**Crystals of three elements: effective electron mass and minimum direct gap**

For this part of the report we calculated the effective electron mass and minimum direct gap of 10 crystals of three elements using PBE+D3(BJ) in CP2K, and the results are collected in the table. The geometries were relaxed first, using PBE, and then kept fixed for these calculations.

```
crystal           electron mass (mₑ)  minimum direct gap (eV)
Al3In4P7 (R3m)                  0.11                      1.2
B4SbP3 (P-43m)                  0.29                      1.0
Al2In3P5 (R3m)                  0.10                      1.2
InP3O9 (Cc)                     0.64                      4.3
GaInO3 (R32)                    0.16                      1.5
SrMg2P2 (P-3m1)                 0.38                      2.1
Al4Ga3As7 (R3m)                 0.06                      0.8
Mg3Zn2O5 (C2/m)                 0.27                      3.0
GaPO4 (P3_121)                  0.52                      4.5
CdAl2O4 (spinel)                0.29                      2.7
```

- The minimum direct gap ranges from 0.8 eV for Al4Ga3As7 up to 4.5 eV for GaPO4.
- Crystals with a larger effective electron mass mostly also have a larger minimum direct gap.
- B4SbP3 and GaInO3 depart from this pattern. The effective electron mass is larger for B4SbP3 (0.29 mₑ) than for GaInO3 (0.16 mₑ), yet the minimum direct gap of B4SbP3, at 1.0 eV, is smaller than the 1.5 eV found for GaInO3.
- We split the table into the 5 crystals that contain oxygen and the others. The mean minimum direct gap is 3.2 eV for the first group and 1.3 eV for the second.